Calculated effective electron mass and effective hole mass of crystals that contain platinum

Here we present effective electron mass and effective hole mass for 8 crystals that contain platinum, all calculated with GLLB-SC in GPAW. Structural relaxation was done separately, with PBEsol.

| crystal | electron mass (mₑ) | hole mass (mₑ) |
|---|---|---|
| Li8PtO6 (R-3) | 2.863 | 3.1 |
| Ti4PdPt3Ge4 (P-43m) | 1.294 | 0.7 |
| Ti4PdPt3Sn4 (P-43m) | 1.041 | 0.8 |
| Cs2PtCl6 (Fm-3m) | 1.034 | 4.5 |
| ZrPtGe (half-Heusler) | 0.909 | 0.4 |
| HfPtSi (half-Heusler) | 0.906 | 0.4 |
| HfPtGe (half-Heusler) | 0.848 | 0.3 |
| TiPtGe (half-Heusler) | 0.546 | 0.6 |

In this set, the effective electron mass spans 0.546 mₑ (TiPtGe) to 2.863 mₑ (Li8PtO6). The effective hole mass and the effective electron mass broadly rise together: where the effective hole mass is larger, the effective electron mass is mostly larger. Cs2PtCl6 and Ti4PdPt3Ge4 go against this trend: Cs2PtCl6 has the larger effective hole mass of the two (4.5 mₑ against 0.7 mₑ), yet its effective electron mass is smaller (1.034 mₑ against 1.294 mₑ). The effective electron mass shows no steady trend as one element moves down its group (TiPtGe 0.546 mₑ, ZrPtGe 0.909 mₑ, HfPtGe 0.848 mₑ).